Tabulated ionisation energy, electron affinity and band gap for films that contain tin

The table that follows gives calculated values of ionisation energy, electron affinity and band gap for 19 films that contain tin. All calculations were run in GPAW 26.7.0 with HSE06@PBE. Geometries were taken from an earlier relaxation with PBEsol.

```
crystal	crystal structure	film	ionisation energy (eV)	electron affinity (eV)	band gap (eV)
SnSiO4(010)	Pc	10.7 Å	9.3	4.8	4.51
ZnSnO3(001)	C2/m	5.9 Å	9.0	5.4	3.55
HfSnO4(100)	Cmmm	6.8 Å	9.0	5.5	3.43
SnO2(0001)	P3_121	10.4 Å	8.7	5.3	3.39
HfSnS4(100)	P2_1	12.4 Å	7.0	5.7	1.36
ZrSnS4(110)	Imma	10.3 Å	6.8	4.8	1.99
SnSO(001)	P2_13	5.7 Å	6.8	5.3	1.45
Hf3Sn3Se2S10(110)	–	8 Å, Se at the surface	6.6	5.0	1.64
SnS2(001)	Fd-3m	10.4 Å	6.6	4.8	1.79
SnSeS(110)	Imma	13.3 Å	6.4	5.1	1.21
SnF2(111)	fluorite	13.4 Å	6.3	1.7	4.56
Zn5Cd3Sn2O10(11-20)	–	8 Å, Sn at the surface	6.2	4.0	2.18
Hf3Sn3Te2S10(110)	–	8 Å, Te at the surface	6.1	5.0	1.06
ZnSnP2(110)	I-42d	4.0 Å	5.8	4.0	1.84
SnC(11-20)	wurtzite	7.1 Å, H-capped	5.3	1.8	3.50
ZnSnSbAs(110)	–	9 Å, As at the surface	5.0	4.3	0.72
Ge4Sn2Te3Se3(010)	Cm	6.3 Å	4.9	4.0	0.93
GeSn2Te2Se(11-20)	P3m1	6.4 Å	4.6	4.0	0.63
Sn2PbTe2Se(11-20)	P3m1	6.6 Å	4.6	3.9	0.65
```

Despite an almost equal ionisation energy, 6.4 eV for SnSeS(110) and 6.3 eV for SnF2(111), the two crystals show a distinctly different electron affinity: 5.1 eV and 1.7 eV, respectively. A higher ionisation energy generally goes along with a larger electron affinity in this table. Counter to this trend, the ionisation energy of SnSiO4(010) (9.3 eV) is higher than that of SnSO(001) (6.8 eV), and yet the electron affinity of SnSiO4(010) (4.8 eV) is smaller than that of SnSO(001) (5.3 eV). Averaged over the 6 crystals that contain oxygen, the ionisation energy is 8.2 eV, whereas the others average 5.8 eV.